### Crystals that contain selenium: density of states near the Fermi level, mean nearest-neighbour distance and density

Below you find the density of states near the Fermi level, mean nearest-neighbour distance and density of 13 crystals that contain selenium. None of these values were measured. They were calculated with r2SCAN in VASP.

```
crystal     structure  DOS within 0.2 eV of the Fermi level (states/eV per atom)  mean nearest-neighbour distance (Å)  density (g/cm³)
KNi2Se2        I4/mmm                                                       1.10                                2.563             5.23
ZnCu2PbSe4      I-42m                                                       0.28                                2.457             6.21
BiP3Te4Se2       Imm2                                                       0.46                                2.778             6.21
In3AgSe2N2      P-4m2                                                       0.14                                2.352             6.32
Cu3Se2        P-42_1m                                                       0.84                                2.435             6.67
Cd2SnTe2Se      P-3m1                                                       0.15                                2.991             6.79
InAuSe2          P3m1                                                       0.15                                2.582             6.79
Cd5Te4Se       I4/mmm                                                       0.36                                2.932             7.00
PdSe         wurtzite                                                       0.85                                2.444             7.01
Ag2Se            Cmce                                                       0.03                                2.705             7.86
Mo4Se3           R-3m                                                       0.50                                2.515             8.30
BiSe        rock salt                                                       0.74                                3.060             8.34
Pt2Te3Se           Pm                                                       0.30                                2.631             9.37
```

We looked for a connection between the density of states near the Fermi level and the mean nearest-neighbour distance. In this table, none is clearly visible.